### Results for films that contain sulfur: surface energy, ionisation energy and minimum direct gap

Here are the surface energy, ionisation energy and minimum direct gap of 11 films that contain sulfur. None of these values is taken from experiment: each comes from my own PBEsol calculation in GPAW.

```
crystal           crystal structure    film  surface energy (J/m²)  ionisation energy (eV)  minimum direct gap (eV)
BaS(110)                  rock salt   9.1 Å                  0.690                   3.916                      2.1
BeS(10-10)                 wurtzite   8.9 Å                  0.682                   6.372                      4.1
Li2S(11-20)                P6_3/mmc   5.8 Å                  0.520                   5.011                      3.0
Zn5SeS4(100)                   Imm2   7.7 Å                  0.497                   5.980                      2.3
Li3PS4(100)                   I-42m  13.9 Å                  0.494                   5.710                      2.2
MgZn2HgS4(11-20)               P3m1   3.9 Å                  0.354                   6.195                      2.4
LiAlS2(11-20)                   R3m  11.3 Å                  0.351                   5.944                      2.3
Pb2SeS(11-20)                  P3m1   4.2 Å                  0.262                   4.803                      1.5
K3SbS4(001)                   I-43m  11.5 Å                  0.248                   5.787                      2.1
Pb3SeS2(010)                   Immm  12.0 Å                  0.211                   4.441                      1.0
BaSeS3(001)                  P2_1/m  13.6 Å                  0.184                   4.901                      1.0
```

Crystals with a larger minimum direct gap mostly have a higher ionisation energy as well. Not every pair follows this. For BaS(110) the minimum direct gap is 2.1 eV and for BaSeS3(001) it is 1.0 eV, so BaS(110) has the larger minimum direct gap, yet the ionisation energy of BaS(110), 3.916 eV, is lower than that of BaSeS3(001), 4.901 eV. The same happens for Li2S(11-20) and Zn5SeS4(100). Of the two, Li2S(11-20) has the larger minimum direct gap (3.0 eV, compared with 2.3 eV for Zn5SeS4(100)), and still its ionisation energy, 5.011 eV, is lower than the 5.980 eV I get for Zn5SeS4(100). I find the highest ionisation energy for BeS(10-10) (6.372 eV) and the lowest for BaS(110) (3.916 eV).